### Calculated mean nearest-neighbour distances of crystals of four elements

I have now computed mean nearest-neighbour distances for 9 crystals of four elements with PBEsol, running VASP, and the results are collected in the following table. Unlike the other columns, the mean atomic mass needs no calculation beyond the formula.

| crystal | structure | mean nearest-neighbour distance (Å) | mean atomic mass (u) |
|---|---|---|---|
| CsRbSnI6 | I-4m2 | 3.1348 | 122.05 |
| Pb4Te2SeS | Cm | 2.9673 | 149.38 |
| In3SbAsP | Cm | 2.6107 | 95.35 |
| Ga5BSb5As | Pmm2 | 2.5328 | 86.93 |
| K2PbIF6 | Fm-3m | 2.4586 | 52.63 |
| ZrNiPd2Ge4 | Pm | 2.4560 | 81.66 |
| SrSnCO | P3m1 | 2.1911 | 58.59 |
| ZrSiGe4N8 | R3m | 1.9325 | 37.28 |
| BaAlCuH6 | F-43m | 1.9267 | 25.99 |

CsRbSnI6 comes out with the largest mean nearest-neighbour distance in the table, 3.1348 Å, while the smallest mean nearest-neighbour distance, 1.9267 Å, belongs to BaAlCuH6. I see a general tendency for a higher mean atomic mass to go with a larger mean nearest-neighbour distance. I note an exception in Pb4Te2SeS compared with CsRbSnI6: its mean atomic mass is higher (149.38 u versus 122.05 u), while its mean nearest-neighbour distance is smaller (2.9673 Å versus 3.1348 Å).

Calculations of this kind do not show whether all of these crystals can be made, and some of them exist only on paper.